The following table contains calculated density, transverse speed of sound, elastic constant C44 and lattice parameter c for 10 crystals of space group P6_222. The calculations were done with PET-OMAD-S in UPET 0.3.1.

\begin{tabular}{lrrrr}
\hline
crystal & density (g/cm³) & transverse speed of sound (km/s) & C44 (GPa) & c (Å) \\
\hline
MoPb2 & 13.00 & 1.7 & 41.60 & 7.50 \\
VSi2 & 4.76 & 5.4 & 124.71 & 6.32 \\
MoSn2 & 9.67 & 2.7 & 61.76 & 7.37 \\
NbGe2 & 8.31 & 3.5 & 100.80 & 6.75 \\
WSn2 & 12.20 & 2.4 & 57.28 & 7.42 \\
MoSi2 & 6.37 & 4.6 & 127.03 & 6.57 \\
WSi2 & 9.97 & 3.7 & 126.69 & 6.61 \\
TaSi2 & 9.17 & 3.7 & 119.81 & 6.55 \\
WPb2 & 15.24 & 1.6 & 37.00 & 7.58 \\
SrPt2Si & 10.59 & 2.0 & 52.03 & 7.21 \\
\hline
\end{tabular}

I obtain the highest elastic constant C44 for MoSi2, with 127.03 GPa, and the lowest for WPb2, with 37.00 GPa. Crystals with a higher transverse speed of sound tend to have a higher elastic constant C44 as well, although the trend is not without exceptions. This does not hold for VSi2 and MoSi2. Although the transverse speed of sound of VSi2 is higher (5.4 km/s compared with 4.6 km/s), its elastic constant C44 of 124.71 GPa is lower than the 127.03 GPa of MoSi2. Of the crystals in the table, 5 contain silicon. Their mean elastic constant C44 is 110.05 GPa, while that of the others is 59.69 GPa.